The table gives mean nearest-neighbour distance, density and density of states near the Fermi level of 9 crystals that contain antimony. These are calculated values, obtained with PBE in VASP 6.6.1. Mean atomic mass is included for reference. It is derived from the formula alone.

```
crystal,mean nearest-neighbour distance (Å),density (g/cm³),DOS within 0.2 eV of the Fermi level (states/eV per atom),mean atomic mass (u)
La2Tl2Sb2O (Imm2),2.7352,7.70,0.274,135.16
TaZnSb2 (R3m),2.6728,6.70,0.813,122.46
ZnGaHgSb2 (P2/m),2.8934,7.19,0.438,115.84
Mn2CoAuSb2 (R3m),2.5414,8.82,0.326,101.55
GaIn2BSb4 (R3m),2.5982,5.48,0.109,99.65
CrSb2 (I4/mcm),2.8474,7.99,0.549,98.51
RbSbP2 (Fd-3m),3.0621,2.34,0.968,67.29
MgGeSbN (P3m1),2.1533,4.53,0.084,58.18
Al4SbAs2N (R3m),2.2965,3.79,0.083,49.19
```

The mean nearest-neighbour distance of RbSbP2 is the largest in the set (3.0621 Å). The mean nearest-neighbour distance of MgGeSbN is the smallest (2.1533 Å). The trend is positive. Crystals whose mean nearest-neighbour distance is larger usually show a higher density of states near the Fermi level. An exception: ZnGaHgSb2 has a larger mean nearest-neighbour distance than TaZnSb2 (2.8934 Å, 2.6728 Å), but a lower density of states near the Fermi level (0.438 states/eV per atom, 0.813 states/eV per atom).

Volumes from PBE usually come out slightly above measured values, and densities slightly below.